## Table of elastic constant C12 and volume per atom for crystals that contain oxygen

Here we collect calculated elastic constant C12 and volume per atom for 10 crystals that contain oxygen. The calculations used r2SCAN and were run in the unnamed code.

```
crystal                    C12 (GPa)  volume per atom (Å³)
HfZn2SiO6 (R3)                 180.7                 9.952
Ga2MoO6 (P4_2/mnm)             190.1                10.317
AlInO3 (cubic perovskite)      147.2                 9.850
SrO2 (I4/mmm)                   68.6                13.924
GaInO3 (R-3)                   168.7                11.127
IrO2 (rutile)                  281.4                10.611
TcO3 (ReO3 type)                55.5                13.005
SrGeO3 (cubic perovskite)      123.6                11.000
GeO2 (P4_2/mnm)                185.3                 9.306
Cu2O (Pn-3m)                   121.4                12.755
```

Crystals with a larger volume per atom mostly have a lower elastic constant C12, though this is a tendency and not a strict rule. IrO2 and AlInO3 go against this trend. IrO2 has the larger volume per atom of the two (10.611 Å³ against 9.850 Å³), yet its elastic constant C12 (281.4 GPa) is higher than that of AlInO3 (147.2 GPa). Of all the crystals listed, SrO2 has the largest volume per atom, at 13.924 Å³. The smallest value belongs to GeO2, at 9.306 Å³.